Comparing ionisation energy, minimum direct gap and electron affinity in films with (110) faces that contain oxygen

This table collects calculated values for 14 films with (110) faces that contain oxygen. The properties shown are ionisation energy, minimum direct gap and electron affinity, and every value comes from HSE06@PBE calculations in GPAW 26.7.0. Before these calculations, the crystal structures had been relaxed with PBE.

| crystal | crystal structure | film | ionisation energy (eV) | minimum direct gap (eV) | electron affinity (eV) |
|---|---|---|---|---|---|
| InHO2(110) | Pmn2_1 | 13.6 Å | 7.8 | 2.84 | 4.980 |
| LiNO2(110) | Imm2 | 13.9 Å | 7.6 | 4.04 | 3.545 |
| SnO2(110) | I-42d | 10.3 Å | 9.1 | 3.15 | 5.933 |
| NbNO(110) | I4_1md | 9.7 Å | 7.0 | 3.05 | 3.985 |
| Ga2O3(110) | C2/m | 6.0 Å | 8.6 | 3.95 | 4.724 |
| Zn2CdO3(110) | – | 10 Å, Cd at the surface | 6.6 | 1.79 | 4.818 |
| SiO2(110) | I-4 | 12.5 Å | 9.5 | 5.57 | 3.954 |
| MgO(110) | rock salt | 7.5 Å | 6.0 | 3.46 | 2.510 |
| Al2O3(110) | C2/m | 8.6 Å | 7.8 | 5.01 | 2.873 |
| Li2O(110) | antifluorite | 4.9 Å | 6.0 | 4.60 | 1.567 |
| GeO2(110) | rutile | 6.3 Å | 9.5 | 3.36 | 6.095 |
| Ba2YTaO6(110) | Fm-3m | 9.0 Å | 6.5 | 3.74 | 2.766 |
| LaOF(110) | half-Heusler | 10.2 Å | 5.9 | 5.29 | 0.772 |
| HfO2(110) | I4_1/amd | 4.2 Å | 6.6 | 4.46 | 2.167 |

Of all the crystals in the table, SiO2(110) has the largest minimum direct gap, at 5.57 eV, and Zn2CdO3(110) has the smallest minimum direct gap, at 1.79 eV. There is a tendency in the table: where the electron affinity is larger, the minimum direct gap is usually smaller. It is a tendency, not a strict law, so some crystals may not follow it.

One exception is given by SiO2(110) and MgO(110), with values of electron affinity of 3.954 eV and 2.510 eV and values of minimum direct gap of 5.57 eV and 3.46 eV. Here the crystal with the larger electron affinity, SiO2(110), has the larger minimum direct gap. Looking only at the electron affinity, we could hardly tell NbNO(110) (3.985 eV) from SiO2(110) (3.954 eV). Their minimum direct gap, however, is clearly different, with 3.05 eV for NbNO(110) and 5.57 eV for SiO2(110).